Below are 12 point defects in crystals that contain zirconium. The change in volume per atom and distance to the site's neighbours in the table come from EAM calculations run in LAMMPS.

| crystal | crystal structure | defect | change in volume (%) | mean distance to neighbours (Å) |
|---|---|---|---|---|
| ZrMo2 | I4_1/amd | Ti-doped, −0.8% biaxial strain in the (001) plane, cell of 24 atoms | -0.3 | 3.15 |
| Zr3Ag | P4/mmm | Pd-doped, −1% biaxial strain in the (001) plane, cell of 32 atoms | -0.1 | 3.11 |
| ZrAl | WC type | W-doped, cell of 36 atoms | -1.1 | 3.05 |
| ZrTi2 | P-6m2 | Ta-doped, cell of 36 atoms | -0.9 | 2.96 |
| ZrCu4Ag | F-43m | W-doped, cell of 24 atoms | -0.8 | 2.87 |
| ZrCu5 | F-43m | Ti-doped, cell of 24 atoms | 0.2 | 2.83 |
| Zr2Ni | I4/mcm | Fe-doped, cell of 24 atoms | 0.2 | 2.71 |
| ZrNi3 | P6_3/mmc | Pt-doped, cell of 24 atoms | 2.0 | 2.67 |
| ZrCo2 | cubic Laves | 6.25% Mo | 2.4 | 2.51 |
| ZrFe2 | cubic Laves | Co-doped, cell of 24 atoms | 0.1 | 2.45 |
| ZrNi2 | cubic Laves | Co-doped, cell of 24 atoms | 0.2 | 2.43 |
| ZrNi5 | F-43m | 5% Pd | 2.7 | 2.43 |

- The change in volume per atom and the distance to the site's neighbours tend to move in opposite directions in this table.
- ZrCo2 with 6.25% Mo has a larger change in volume per atom than Co-doped ZrNi2 (2.4 % vs. 0.2 %), yet the distance to the site's neighbours of ZrCo2 with 6.25% Mo is larger: 2.51 Å vs. 2.43 Å.
- The 4 crystals that contain nickel have a mean change in volume per atom of 1.3 %, against -0.1 % for the rest.
- The extremes of the change in volume per atom are ZrNi5 with 5% Pd at 2.7 % and W-doped ZrAl at -1.1 %.